## Computed densities of states near the Fermi level for crystals that contain oxygen

This entry gives the calculated densities of states near the Fermi level for 18 crystals that contain oxygen, obtained with RPBE in Quantum ESPRESSO. The calculations use crystal structures relaxed beforehand with another method, PBE. The mean atomic mass listed here derives from the formula and needs no calculation.

```
crystal             mean atomic mass (u)  DOS within 0.2 eV of the Fermi level (states/eV per atom)
IrO2 (rutile)                         75                                                      0.515
TaWO4 (Cmmm)                          71                                                      0.509
Ba2NbBiO6 (P4/mmm)                    67                                                      0.117
FeRuBi2O6 (Cm)                        67                                                      0.492
Ba2NbRuO6 (P4/mmm)                    56                                                      0.253
TaNbO4 (Cmmm)                         56                                                      0.485
SrCaIrO4 (I4mm)                       55                                                      0.503
Ba2NbAsO6 (P4/mmm)                    54                                                      0.062
NaRu2BiO6 (P4mm)                      53                                                      0.525
NaRu2BiO6 (Cmm2)                      53                                                      0.522
NaRu2BiO6 (R3)                        53                                                      0.427
KNb2BiO6 (P4/mmm)                     53                                                      0.429
LaVSO2 (P4/mmm)                       51                                                      0.544
LaLuTi2O6 (P4/mmm)                    51                                                      0.433
LaTiSO2 (P4/mmm)                      50                                                      0.389
LaYTi2O6 (P4/mmm)                     42                                                      0.437
SrCaRuO4 (I4mm)                       42                                                      0.481
TiVO4 (Imm2)                          27                                                      0.460
```

No crystal here exceeds LaVSO2 in density of states near the Fermi level (0.544 states/eV per atom), and none falls below Ba2NbAsO6 (0.062 states/eV per atom). The mean atomic mass and the density of states near the Fermi level show no clear relation in this table. A similar mean atomic mass does not mean a similar density of states near the Fermi level: Ba2NbAsO6 has 54 u and 0.062 states/eV per atom, NaRu2BiO6 (P4mm) has 53 u and 0.525 states/eV per atom.